For 14 films that contain selenium, we calculated mean nearest-neighbour distance and electron affinity with PBEsol as implemented in Quantum ESPRESSO 7.5, and the results are collected below.

```
crystal	crystal structure	film	mean nearest-neighbour distance (Å)	electron affinity (eV)
Cd3Te2Se(010)	Imm2	13.5 Å	2.68	4.27
Zn2SeS(11-20)	R3m	3.9 Å	2.28	3.30
MgZn2Te2Se(010)	Imm2	6.4 Å	2.55	3.76
Pb2SeS(100)	P4/nmm	8.6 Å	2.78	3.54
Cd3SeS2(010)	Imm2	18.8 Å	2.52	4.71
Pb3Se2S(001)	Immm	19.2 Å	2.93	4.34
MgZn2Se3(010)	Imm2	6.1 Å	2.41	4.00
SnPb2Te2Se(11-20)	P-3m1	4.4 Å	2.87	3.58
MgCd3Se2S2(010)	Cm	8.4 Å	2.48	4.20
Sb4Te3Se3(010)	C2/m	4.1 Å	2.64	3.55
Pb5Se4S(110)	I4/mmm	6.1 Å	2.79	3.23
Sn2SeS(11-20)	R-3m	8.3 Å	2.67	3.82
MgPbSeS(11-20)	R3m	8.0 Å	2.55	3.35
Cd3HgTe3Se(11-20)	R3m	6.8 Å	2.72	3.98
```

Knowing the electron affinity of a crystal here tells you little about its mean nearest-neighbour distance.